The table below lists the band gap and formation energy of 16 crystals of space group P4/mbm, calculated with PBE in VASP 6.6.1.

| crystal | band gap (eV) | formation energy (eV/atom) |
|---|---|---|
| Sr3Hg2 | 0.00 | -0.452 |
| Y2TiGe2 | 0.00 | -0.729 |
| Lu2AgGe2 | 0.00 | -0.638 |
| Mo3B2 | 0.00 | -0.384 |
| Y3Ag2 | 0.00 | -0.236 |
| CaY2Ge2 | 0.00 | -0.747 |
| Ga2TeSe | 0.33 | -0.328 |
| Sr2ZrPbO6 | 1.15 | -2.503 |
| SnPbO3 | 1.42 | -1.376 |
| PbTiO3 | 1.64 | -2.301 |
| LiNbO3 | 1.76 | -2.511 |
| RbTlF4 | 2.21 | -2.147 |
| Rb2HCl | 3.30 | -0.991 |
| KSrI3 | 3.46 | -1.700 |
| RbSrCl3 | 4.91 | -2.299 |
| RbScF4 | 6.05 | -3.592 |

Of the crystals listed, Y3Ag2 has the highest formation energy (-0.236 eV/atom) and RbScF4 the lowest (-3.592 eV/atom). As a rule, though not in every case, the band gap is smaller where the formation energy is higher. For Rb2HCl and Sr2ZrPbO6 the pattern is reversed: Rb2HCl has the higher formation energy (-0.991 eV/atom vs -2.503 eV/atom) but the larger band gap (3.30 eV vs 1.15 eV). The comparison of Ga2TeSe with Y2TiGe2 also runs counter to the trend. With -0.328 eV/atom, Ga2TeSe has the higher formation energy (the value for Y2TiGe2 is -0.729 eV/atom), but its band gap of 0.33 eV is larger than the 0.00 eV obtained for Y2TiGe2. The mean formation energy is -2.257 eV/atom among the 4 crystals that contain rubidium and -1.159 eV/atom among the rest. For PbTiO3, the formation energy is -2.301 eV/atom and the band gap 1.64 eV. For RbSrCl3, the figures are -2.299 eV/atom and 4.91 eV, so a similar formation energy comes with a clearly different band gap.